**Point defects in crystals that contain nitrogen: maximum shift of a host atom and defect formation energy**

In this section I turn to 9 point defects in crystals that contain nitrogen. Their maximum shift of a host atom and defect formation energy, as listed below, come from calculations with PET-OMat-S that I carried out in UPET 0.3.1.

| crystal | crystal structure | defect | max. shift of a host atom (Å) | defect formation energy (eV) |
|---|---|---|---|---|
| Sc3AlIn2N6 | P31m | Al-on-In antisite, cell of 36 atoms | 0.236 | -2.389 |
| B2PN | P3m1 | N-on-P antisite, cell of 36 atoms | 0.225 | -1.757 |
| HfTi2NbN4 | P3m1 | Hf-on-Ti antisite (site 2 of 2), cell of 32 atoms | 0.037 | -0.168 |
| LiSi2N3 | Cmc2_1 | H interstitial, cell of 37 atoms | 0.579 | 0.612 |
| Si3N4 | P31c | H interstitial, cell of 29 atoms | 0.218 | 1.569 |
| InTlN2 | P3m1 | Tl-on-In antisite (site 2 of 2), cell of 32 atoms | 0.088 | 1.650 |
| YAl4GaN6 | Cm | N vacancy (site 1 of 6), cell of 35 atoms | 0.141 | 2.449 |
| ZrN | rock salt | B interstitial, cell of 33 atoms | 1.461 | 3.937 |
| Ge3N4 | P6_3/m | Ge interstitial, cell of 29 atoms | 0.057 | 4.302 |

No crystal in the table exceeds the Ge interstitial in Ge3N4 in defect formation energy (4.302 eV), and none falls below the Al-on-In antisite in Sc3AlIn2N6 (-2.389 eV). The defect formation energy gives little indication of the maximum shift of a host atom here. The two do not appear to be related in any clear way. The defects are neutral, and their energies are for atoms exchanged with the pure elements.